Each row of the table is one of 10 crystals of space group Cm. The columns hold Debye temperature, bulk modulus and shear modulus, and these were computed in LAMMPS 22 Jul 2025 with Stillinger-Weber.

| crystal | elastic Debye temperature (K) | bulk modulus (GPa) | shear modulus (GPa) |
|---|---|---|---|
| Zn4TeS3 | 322.6 | 86.0 | 34 |
| Zn2Cd9HgS12 | 316.3 | 64.0 | 38 |
| Zn5CdTeSe3S2 | 304.3 | 79.0 | 35 |
| Zn3Te2S | 280.5 | 85.2 | 32 |
| Cd2HgSeS2 | 256.9 | 59.9 | 32 |
| ZnCd4HgTe3Se3 | 209.0 | 50.7 | 24 |
| Cd4HgTe2Se3 | 206.2 | 48.3 | 23 |
| Hg4TeS3 | 178.7 | 60.3 | 20 |
| Cd3Hg2Te4S | 177.8 | 46.5 | 19 |
| ZnCdHg2Te4 | 164.3 | 45.1 | 17 |

Most crystals with a higher Debye temperature also have a higher bulk modulus. This is a tendency, not a strict rule. The tendency does not hold everywhere. Take Zn2Cd9HgS12 and Zn3Te2S. The Debye temperature of Zn2Cd9HgS12 is 316.3 K and that of Zn3Te2S is 280.5 K, so Zn2Cd9HgS12 has the higher Debye temperature. Even so, the bulk modulus of Zn2Cd9HgS12 is lower than that of Zn3Te2S, 64.0 GPa compared with 85.2 GPa. The highest bulk modulus in this set belongs to Zn4TeS3, and the lowest bulk modulus belongs to ZnCdHg2Te4. Their values are 86.0 GPa and 45.1 GPa. Zn4TeS3 and Zn2Cd9HgS12 have nearly the same Debye temperature, 322.6 K and 316.3 K. Their values of bulk modulus, however, differ clearly: 86.0 GPa against 64.0 GPa. It helps to look at a subset. Among the crystals, 7 contain mercury. Their mean bulk modulus is 53.5 GPa, against 83.4 GPa for the remaining ones.

Not every crystal in this list is known to be makeable. Calculations like these do not settle that question, and some of the crystals exist only on paper.